## Computed values for crystals that contain cobalt: maximum zone-centre phonon frequency without LO shift and elastic constant C13

I calculated the maximum zone-centre phonon frequency without LO shift and elastic constant C13 of 14 crystals that contain cobalt with SevenNet-0, using SevenNet, and put the results in the table below.

```json
[
  {"crystal": "TiTaCo2", "structure": "P4/mmm", "max. phonon at Γ, no LO shift (cm⁻¹)": 187, "C13 (GPa)": 179.63},
  {"crystal": "Ti2Co5NiMo2", "structure": "P4/mmm", "max. phonon at Γ, no LO shift (cm⁻¹)": 246, "C13 (GPa)": 173.06},
  {"crystal": "CoIrRu2Si8", "structure": "R-3m", "max. phonon at Γ, no LO shift (cm⁻¹)": 336, "C13 (GPa)": 171.09},
  {"crystal": "Co2RuSi6", "structure": "P-3m1", "max. phonon at Γ, no LO shift (cm⁻¹)": 369, "C13 (GPa)": 167.38},
  {"crystal": "CoRuSi4", "structure": "P4/mmm", "max. phonon at Γ, no LO shift (cm⁻¹)": 344, "C13 (GPa)": 162.63},
  {"crystal": "Fe2Co3Pt3", "structure": "P-4m2", "max. phonon at Γ, no LO shift (cm⁻¹)": 188, "C13 (GPa)": 157.61},
  {"crystal": "Co2IrSi6", "structure": "P-3m1", "max. phonon at Γ, no LO shift (cm⁻¹)": 389, "C13 (GPa)": 155.73},
  {"crystal": "Al5Co4Ni", "structure": "P4/m", "max. phonon at Γ, no LO shift (cm⁻¹)": 336, "C13 (GPa)": 155.22},
  {"crystal": "Co2NiRuSi8", "structure": "R3m", "max. phonon at Γ, no LO shift (cm⁻¹)": 368, "C13 (GPa)": 143.70},
  {"crystal": "Co3Ni3Pd", "structure": "R3m", "max. phonon at Γ, no LO shift (cm⁻¹)": 289, "C13 (GPa)": 137.87},
  {"crystal": "Co2PdSi6", "structure": "I4/mmm", "max. phonon at Γ, no LO shift (cm⁻¹)": 382, "C13 (GPa)": 120.15},
  {"crystal": "Ti2CoRuSb2", "structure": "R3m", "max. phonon at Γ, no LO shift (cm⁻¹)": 183, "C13 (GPa)": 104.12},
  {"crystal": "TiAl8Co4", "structure": "I4/mmm", "max. phonon at Γ, no LO shift (cm⁻¹)": 400, "C13 (GPa)": 79.91},
  {"crystal": "Mn3Fe2Co3", "structure": "R-3m", "max. phonon at Γ, no LO shift (cm⁻¹)": 229, "C13 (GPa)": -11.75}
]
```

Of all the entries, TiTaCo2 comes out with the highest elastic constant C13 (179.63 GPa), while the lowest elastic constant C13 belongs to Mn3Fe2Co3 (-11.75 GPa). For these entries the elastic constant C13 and the maximum zone-centre phonon frequency without LO shift look unrelated, at least without a clear trend one way or the other.